The values in this table come from PBEsol calculations in SIESTA 5.4.2 and cover the mean nearest-neighbour distance and work function of 16 films with (001) faces.

<table>
<tr><th>crystal</th><th>crystal structure</th><th>film</th><th>mean nearest-neighbour distance (Å)</th><th>work function (eV)</th></tr>
<tr><td>MoO2(001)</td><td>P4_2/mnm</td><td>4.0 Å</td><td>1.9216</td><td>3.3</td></tr>
<tr><td>VC(001)</td><td>rock salt</td><td>8.2 Å</td><td>1.9860</td><td>4.2</td></tr>
<tr><td>Sr2CuO4(001)</td><td>I4/mmm</td><td>12.2 Å</td><td>2.0933</td><td>3.6</td></tr>
<tr><td>Ti2Ru2SiC(001)</td><td>–</td><td>7 Å, C at the surface</td><td>2.1817</td><td>2.7</td></tr>
<tr><td>CoNiAs2(001)</td><td>Pnnm</td><td>12.7 Å</td><td>2.3328</td><td>4.9</td></tr>
<tr><td>TiNiSi2(001)</td><td>Pmmn</td><td>14.5 Å</td><td>2.3621</td><td>3.4</td></tr>
<tr><td>Ni(001)</td><td>fcc</td><td>12.1 Å</td><td>2.4213</td><td>4.8</td></tr>
<tr><td>TiSi(001)</td><td>Pnma</td><td>9.9 Å</td><td>2.4559</td><td>3.9</td></tr>
<tr><td>Si(001)</td><td>I4_1/amd</td><td>12.4 Å</td><td>2.4564</td><td>4.5</td></tr>
<tr><td>TiSi2(001)</td><td>Cmcm</td><td>8.9 Å</td><td>2.4764</td><td>4.4</td></tr>
<tr><td>VNi2(001)</td><td>Immm</td><td>3.7 Å</td><td>2.4907</td><td>4.6</td></tr>
<tr><td>MgNiTe4(001)</td><td>P2_1/c</td><td>13.4 Å</td><td>2.6234</td><td>4.5</td></tr>
<tr><td>WMo(001)</td><td>–</td><td>13 Å, Mo at the surface</td><td>2.6749</td><td>4.5</td></tr>
<tr><td>NbW3Mo2(001)</td><td>–</td><td>13 Å, Nb at the surface</td><td>2.6906</td><td>4.4</td></tr>
<tr><td>Nb(001)</td><td>bcc</td><td>14.7 Å</td><td>2.7854</td><td>3.1</td></tr>
<tr><td>In(001)</td><td>I4/mmm</td><td>11.2 Å</td><td>3.3151</td><td>3.9</td></tr>
</table>

In this table, the work function and the mean nearest-neighbour distance show no clear relation.